Using UPET, the density and volume per atom were calculated at the PET-OMat-S+D3(BJ) level for 15 crystals that contain sulfur, and the values are summarised in the following table. The column for mean atomic mass requires no calculation, since it is fixed by the formula of each crystal.

| crystal | structure | density (g/cm³) | volume per atom (Å³) | mean atomic mass (u) |
|---|---|---|---|---|
| Hg4Te2SeS | Pm | 7.7 | 31.420 | 146.1 |
| Hg4TeS3 | P-4m2 | 7.6 | 28.110 | 128.3 |
| HgS | Pnma | 7.9 | 24.387 | 116.3 |
| Cd4Hg2Se5S | Cm | 6.2 | 28.386 | 106.5 |
| Bi3SbS4Br4 | Pm | 6.2 | 26.695 | 99.7 |
| Sc2Bi2Te3S3 | Cm | 6.1 | 26.829 | 98.7 |
| In2Sb2Te3S3 | Cm | 5.9 | 26.969 | 95.2 |
| WMoSe3S | Cm | 7.9 | 19.307 | 91.5 |
| Cd6TeSe2S3 | P31m | 5.3 | 27.827 | 88.0 |
| Mo3TeSeS4 | Cm | 6.0 | 19.018 | 69.2 |
| Zn5TeSe2S2 | R3m | 5.0 | 22.418 | 67.7 |
| In2S3 | R-3c | 4.9 | 22.184 | 65.2 |
| ZnBeTeS | R3m | 4.7 | 20.720 | 58.5 |
| ZrSnS4 | P2/m | 4.2 | 22.306 | 56.4 |
| Al2SeS | R3m | 3.0 | 22.862 | 41.2 |

The largest volume per atom in the table is that of Hg4Te2SeS (31.420 Å³), and the smallest is that of Mo3TeSeS4 (19.018 Å³). A higher mean atomic mass is, on the whole, accompanied by a larger volume per atom. The comparison of WMoSe3S with Al2SeS runs counter to this trend. Although WMoSe3S has the higher mean atomic mass of the two (91.5 u against 41.2 u), its volume per atom is smaller (19.307 Å³ against 22.862 Å³). Separating the table into the 4 crystals that contain mercury and the others gives mean volumes per atom of 28.076 Å³ and 23.376 Å³ respectively.